We calculated the electron affinity and band gap of 8 films that contain tantalum with PBEsol. The runs were done in VASP. The table shows the results. The geometries used here were relaxed with another method, PBE.

| crystal | crystal structure | film | electron affinity (eV) | band gap (eV) |
|---|---|---|---|---|
| YTaO4(010) | P2/c | 5.5 Å | 3.1 | 4.606 |
| LiTaO3(0001) | R-3 | 19.3 Å | 2.3 | 4.424 |
| ScTaO4(001) | P2/c | 10.3 Å | 3.5 | 3.269 |
| TaAlO4(010) | Pbcn | 17.1 Å | 3.8 | 3.174 |
| Ta2O5(100) | Cmmm | 7.7 Å | 4.0 | 2.492 |
| TaNO(001) | P2_1/c | 10.3 Å | 5.1 | 1.832 |
| Ba2ScTaS6(11-20) | R-3 | 14.1 Å | 5.0 | 0.934 |
| TaIrSi2(100) | Pmn2_1 | 4.1 Å | 4.7 | 0.184 |

The electron affinity ranges from 2.3 eV for LiTaO3(0001) to 5.1 eV for TaNO(001). Crystals with a larger band gap mostly have a smaller electron affinity. Compare TaNO(001) and TaIrSi2(100). TaNO(001) has a larger band gap, 1.832 eV against 0.184 eV. Yet its electron affinity is larger, 5.1 eV against 4.7 eV.